### Computed distance to the site's neighbours, gap between filled and empty levels and change in volume per atom for sodium-doped crystals

Here we summarize PBE calculations in Quantum ESPRESSO of the distance to the site's neighbours, gap between filled and empty levels and change in volume per atom for 10 sodium-doped crystals.

```
crystal    crystal structure                      defect  mean distance to neighbours (Å)  gap between filled and empty levels (eV)  change in volume (%)
Pb3TeSe2                C2/m  Na-doped, cell of 30 atoms                           3.1497                                      0.00                 -1.53
SrS                rock salt  Na-doped, cell of 32 atoms                           3.0588                                      0.00                 -0.44
K2CaC2O6                R-3m  Na-doped, cell of 44 atoms                           2.9389                                      4.18                 -0.30
SrTiO3      cubic perovskite  Na-doped, cell of 40 atoms                           2.8119                                      0.00                 -0.38
Li2TaNbO6                 R3  Na-doped, cell of 40 atoms                           2.3399                                      3.44                  2.20
ZnCO3                   R-3c  Na-doped, cell of 40 atoms                           2.3346                                      0.00                  2.58
LiNbO3                   R-3  Na-doped, cell of 40 atoms                           2.3344                                      3.97                  2.21
LiHF2                   R-3m  Na-doped, cell of 64 atoms                           2.2544                                      7.91                  2.60
LiAlO2              P4_12_12  Na-doped, cell of 32 atoms                           2.2227                                      4.44                  2.91
Sr2LiCoN2           P4_2/mnm  Na-doped, cell of 24 atoms                           2.2181                                      0.39                  2.82
```

Crystals with a larger distance to the site's neighbours mostly have a smaller change in volume per atom, though the trend is not strict. One exception is Na-doped K2CaC2O6, with a distance to the site's neighbours of 2.9389 Å and a change in volume per atom of -0.30 %, compared with Na-doped SrTiO3, with a distance to the site's neighbours of 2.8119 Å and a change in volume per atom of -0.38 %. Its distance to the site's neighbours is larger, but its change in volume per atom is larger. The change in volume per atom spans from -1.53 % for Na-doped Pb3TeSe2 to 2.91 % for Na-doped LiAlO2. Averaged over the 5 crystals that contain lithium, the change in volume per atom is 2.55 %. For the rest of the table it is -0.01 %.